# Table of band gap, Poisson's ratio, lattice parameter a and elastic constant C11 for crystals of space group P-4m2 that contain sulfur

Calculated here with LDA in CP2K 2026.2: band gap, Poisson's ratio, lattice parameter a and elastic constant C11 of 6 crystals of space group P-4m2 that contain sulfur, one row per crystal.

| crystal | band gap (eV) | Poisson's ratio | a (Å) | C11 (GPa) |
|---|---|---|---|---|
| SiGeS4 | 1.08 | 0.2730 | 3.37 | 178.5 |
| TiSiS4 | 0.54 | 0.2854 | 3.39 | 133.6 |
| SiSnS4 | 1.06 | 0.2819 | 3.49 | 148.9 |
| Zn2SeS | 1.52 | 0.3109 | 3.85 | 133.3 |
| CuInS2 | 0.00 | 0.3476 | 3.87 | 132.3 |
| Cd2TeS | 0.36 | 0.3650 | 4.34 | 82.7 |

The highest Poisson's ratio in the table belongs to Cd2TeS (0.3650), the lowest Poisson's ratio to SiGeS4 (0.2730). Without a single exception, ranking by Poisson's ratio gives the opposite order to ranking by elastic constant C11. Averaged over the 3 crystals that contain silicon, the Poisson's ratio is 0.2801. The remaining crystals average 0.3412.